Calculated band gaps for crystals that contain gallium

I ran BLYP calculations in SIESTA 5.4.2 for 7 crystals that contain gallium, and the table collects the resulting band gaps. I used crystal structures that had already been relaxed with PBEsol. I include the mean atomic mass for reference. It depends only on the formula.

```
crystal    structure  mean atomic mass (u)  band gap (eV)
Al2GaN3         P3m1                 27.62           3.40
Ga2O3           R-3c                 37.49           2.65
NbGaO4         I-4m2                 37.77           1.81
GaInBi2O6      P-6m2                 69.85           1.43
AlGaIn2S6      P-6m2                 51.87           0.31
YGaN2         P4/mmm                 46.66           0.00
GaInAs2         P3m1                 83.60           0.00
```

- Splitting the table in two, I get a mean band gap of 0.58 eV for the 3 crystals that contain indium and of 1.96 eV for the rest.
- I see a general tendency for the band gap to be smaller when the mean atomic mass is higher. It is a tendency, not a law.
- The rule does not hold for GaInBi2O6 compared with YGaN2. Its mean atomic mass is higher (69.85 u versus 46.66 u), but its band gap is larger (1.43 eV versus 0.00 eV).